Below are 10 point defects in crystals that contain manganese. For each, maximum gap near the Fermi level and maximum atomic spin moment were computed with PBE in CP2K 2026.2. Before these calculations, each structure was relaxed with r2SCAN.

| crystal | crystal structure | defect | max. gap near the Fermi level (eV) | max. spin moment of an atom (μB) |
|---|---|---|---|---|
| Sc2MnSe4 | spinel | Sc vacancy, cell of 27 atoms | 0.358 | 4.6 |
| Li4Nb3Mn3Te2O16 | Cm | Mn-on-Li antisite (site 4 of 4), cell of 28 atoms | 0.584 | 5.0 |
| K2MnS2 | Ibam | 12.5% As | 0.661 | 4.6 |
| MnS | R-3m | Sb-doped, cell of 28 atoms | 0.705 | 4.6 |
| MnNiO3 | R-3 | O interstitial, cell of 41 atoms | 0.868 | 2.7 |
| Rb2MnS2 | Ibam | H interstitial, cell of 31 atoms | 1.049 | 4.7 |
| MnF2 | P4_2/mnm | Fe-doped, cell of 24 atoms | 1.174 | 4.9 |
| MnCO3 | R-3c | Mn vacancy, cell of 39 atoms | 1.381 | 4.8 |
| Cs2MnTe2 | C2/c | K-doped, cell of 30 atoms | 1.854 | 4.5 |
| MnAl2O4 | spinel | Bi-doped, cell of 56 atoms | 2.270 | 4.7 |

Maximum gap near the Fermi level and maximum atomic spin moment show no clear relation in this table.